Calculated density of states near the Fermi level and work function of films that contain niobium

For 16 films that contain niobium, we calculated the density of states near the Fermi level and work function with PBE, using GPAW, and the results are collected in the table below.

| crystal | crystal structure | film | DOS within 0.2 eV of the Fermi level (states/eV per atom) | work function (eV) |
|---|---|---|---|---|
| Nb3W2Mo(11-20) | P3m1 | 6.8 Å | 1.059 | 4.6 |
| LiZrNbCu(010) | Pmm2 | 6.5 Å | 1.037 | 3.9 |
| TiNbSi2(100) | Immm | 5.4 Å | 0.894 | 4.1 |
| NbFe6Ge6(10-11) | P6/mmm | 3.8 Å | 0.857 | 4.5 |
| Nb3VN4(11-20) | P-6m2 | 4.4 Å | 0.747 | 3.8 |
| NbMnGe4(100) | C2/m | 8.4 Å | 0.677 | 4.5 |
| NbWO4(100) | Cmmm | 3.5 Å | 0.643 | 6.0 |
| Nb2C(11-20) | CdI2 type | 7.8 Å | 0.640 | 3.4 |
| TiNbSi4(110) | F222 | 6.3 Å | 0.626 | 4.2 |
| TiNbO4(010) | Cmmm | 13.7 Å | 0.588 | 4.4 |
| Nb2TeC(100) | Imm2 | 6.4 Å | 0.540 | 3.9 |
| Nb2SiC(110) | P4/mmm | 4.8 Å | 0.526 | 4.5 |
| NbMoN2(11-20) | P-6m2 | 8.9 Å | 0.430 | 4.1 |
| TaNbN2(010) | Pmc2_1 | 5.7 Å | 0.418 | 4.4 |
| NbW2Si6(100) | C2/m | 11.9 Å | 0.349 | 4.8 |
| HfNbC2(11-20) | – | 8 Å, Nb at the surface | 0.285 | 3.6 |

The density of states near the Fermi level ranges from 0.285 states/eV per atom for HfNbC2(11-20) up to 1.059 states/eV per atom for Nb3W2Mo(11-20). Within this table, the density of states near the Fermi level and the work function show no clear relation to each other. The density of states near the Fermi level of NbWO4(100) (0.643 states/eV per atom) is close to that of Nb2C(11-20) (0.640 states/eV per atom), whereas their work function is clearly different (6.0 eV and 3.4 eV).